# Computed minimum direct gap, ionisation energy and electron affinity across films that contain gallium

The table below lists the minimum direct gap, ionisation energy and electron affinity of 12 films that contain gallium, all calculated with PBEsol in VASP 6.6.1.

```
crystal            crystal structure    film  minimum direct gap (eV)  ionisation energy (eV)  electron affinity (eV)
GaIn2P3(11-20)                  P3m1   4.1 Å                      2.0                    5.48                    3.72
Al2Ga3P4N(11-20)                 R3m   5.6 Å                      0.6                    5.43                    4.91
Al2GaAs3(100)                   Imm2   6.0 Å                      0.6                    5.26                    5.05
AlGa2As2P(010)                    Cm   5.9 Å                      0.7                    5.25                    5.03
Ga2Te3(11-20)                   R-3m   8.1 Å                      0.8                    5.24                    4.50
Al2GaP2N(100)                   Imm2   9.0 Å                      0.8                    5.21                    4.39
GaAlAs2(11-20)                   R3m  14.0 Å                      1.1                    5.13                    4.42
Ga3AlAs4(11-20)                  R3m   8.0 Å                      1.4                    5.08                    4.14
GaInAsP(010)                      Cm  10.2 Å                      1.1                    5.07                    4.23
Ga2In2SbAs3(010)                  Cm   4.2 Å                      1.6                    5.06                    3.71
GaIn4SbAs4(11-20)                R3m   4.3 Å                      1.6                    5.05                    3.68
ScGaN2(11-20)                   P3m1   6.7 Å                      2.1                    4.49                    2.48
```

Of all the entries, GaIn2P3(11-20) shows the highest ionisation energy (5.48 eV) and ScGaN2(11-20) the lowest (4.49 eV). Crystals with a higher ionisation energy tend to have a larger electron affinity as well, though the trend is not strict. The trend breaks for GaIn2P3(11-20) relative to Ga2Te3(11-20), where a higher ionisation energy (5.48 eV rather than 5.24 eV) comes with an electron affinity that is smaller, namely 3.72 eV rather than 4.50 eV. Splitting the table, the 5 crystals that contain phosphorus come to a mean ionisation energy of 5.29 eV, and the others to 5.04 eV.